## Crystals of space group R3 and their volume per atom, band gap, effective hole mass and effective electron mass

The volume per atom, band gap, effective hole mass and effective electron mass of 13 crystals of space group R3 are given below. Each value is a calculated result. The calculations used r2SCAN in the unnamed code.

| crystal | volume per atom (Å³) | band gap (eV) | hole mass (mₑ) | electron mass (mₑ) |
|---|---|---|---|---|
| NaHf2BiO6 | 13.4 | 3.724 | 2.891 | 0.58 |
| Si13Ge | 20.3 | 0.764 | 0.213 | 0.26 |
| ScAlGaBiO6 | 10.9 | 3.485 | 1.669 | 0.73 |
| YGaIn2O6 | 12.2 | 2.827 | 1.871 | 0.28 |
| NaTi2BiO6 | 11.8 | 3.091 | 2.428 | 1.52 |
| MgGeSn2O6 | 12.3 | 2.370 | 1.990 | 0.75 |
| Ti2MnNiO6 | 10.4 | 1.272 | 3.903 | 2.57 |
| AlGa5As6 | 22.8 | 1.091 | 0.171 | 0.08 |
| Zn4SiGeSn2O12 | 10.1 | 2.488 | 2.411 | 0.25 |
| Mg2SiGeSe6 | 21.9 | 0.626 | 0.523 | 0.36 |
| La2ScAlO6 | 13.4 | 4.423 | 1.894 | 1.06 |
| Sr2Al3Ge3PbH3 | 19.6 | 0.760 | 0.621 | 0.27 |
| ScAl2InO6 | 10.0 | 4.190 | 2.014 | 0.44 |

The largest effective hole mass belongs to Ti2MnNiO6, with 3.903 mₑ. The smallest belongs to AlGa5As6, with 0.171 mₑ. Crystals with a larger effective hole mass mostly have a smaller volume per atom. This is a tendency, not a strict rule. An exception: NaHf2BiO6 has an effective hole mass of 2.891 mₑ, above the 1.669 mₑ of ScAlGaBiO6. Its volume per atom, 13.4 Å³, is larger than the 10.9 Å³ of ScAlGaBiO6. 9 crystals contain oxygen. Their mean effective hole mass is 2.341 mₑ. The mean for the others is 0.382 mₑ.